Using GPAW with PBEsol, we computed the electron affinity and minimum direct gap of 10 films with (11-20) faces. The table gives the values. The crystal structures had been relaxed with PBE before these calculations.

```json
[
  {"crystal": "InGaZnO4(11-20)", "crystal structure": "R3m", "film": "5.0 Å", "electron affinity (eV)": 4.923, "minimum direct gap (eV)": 1.100},
  {"crystal": "Si5Sn(11-20)", "crystal structure": "P3m1", "film": "8.0 Å, H-capped", "electron affinity (eV)": 3.571, "minimum direct gap (eV)": 1.109},
  {"crystal": "GaInAs2(11-20)", "crystal structure": "P3m1", "film": "8.4 Å", "electron affinity (eV)": 4.055, "minimum direct gap (eV)": 1.109},
  {"crystal": "AlGaIn2P4(11-20)", "crystal structure": "P3m1", "film": "6.1 Å", "electron affinity (eV)": 4.383, "minimum direct gap (eV)": 1.188},
  {"crystal": "GaInP2(11-20)", "crystal structure": "P3m1", "film": "6.1 Å", "electron affinity (eV)": 4.477, "minimum direct gap (eV)": 1.355},
  {"crystal": "Cd2Hg2SeS3(11-20)", "crystal structure": "P3m1", "film": "6.4 Å", "electron affinity (eV)": 4.371, "minimum direct gap (eV)": 1.592},
  {"crystal": "AlBPN(11-20)", "crystal structure": "P3m1", "film": "7.9 Å", "electron affinity (eV)": 3.515, "minimum direct gap (eV)": 1.685},
  {"crystal": "AlN(11-20)", "crystal structure": "wurtzite", "film": "4.7 Å", "electron affinity (eV)": 3.406, "minimum direct gap (eV)": 2.022},
  {"crystal": "Al2AsP(11-20)", "crystal structure": "P3m1", "film": "4.0 Å", "electron affinity (eV)": 3.796, "minimum direct gap (eV)": 2.213},
  {"crystal": "SiC(11-20)", "crystal structure": "wurtzite", "film": "9.3 Å, H-capped", "electron affinity (eV)": 2.352, "minimum direct gap (eV)": 2.707}
]
```

The minimum direct gap was largest for SiC(11-20) (2.707 eV) and smallest for InGaZnO4(11-20) (1.100 eV). In most cases, the crystals with the larger electron affinity showed the smaller minimum direct gap. An exception to this was found in Cd2Hg2SeS3(11-20) compared with Si5Sn(11-20): 4.371 eV against 3.571 eV for the electron affinity, which is larger for Cd2Hg2SeS3(11-20), but 1.592 eV against 1.109 eV for the minimum direct gap, which is larger for Cd2Hg2SeS3(11-20). GaInP2(11-20) and GaInAs2(11-20) also went against the trend: GaInP2(11-20) had the larger electron affinity (4.477 eV against 4.055 eV), yet its minimum direct gap was larger than that of GaInAs2(11-20) (1.355 eV against 1.109 eV). For the 4 crystals that contain indium, the mean minimum direct gap came to 1.188 eV, compared with 1.888 eV for the others.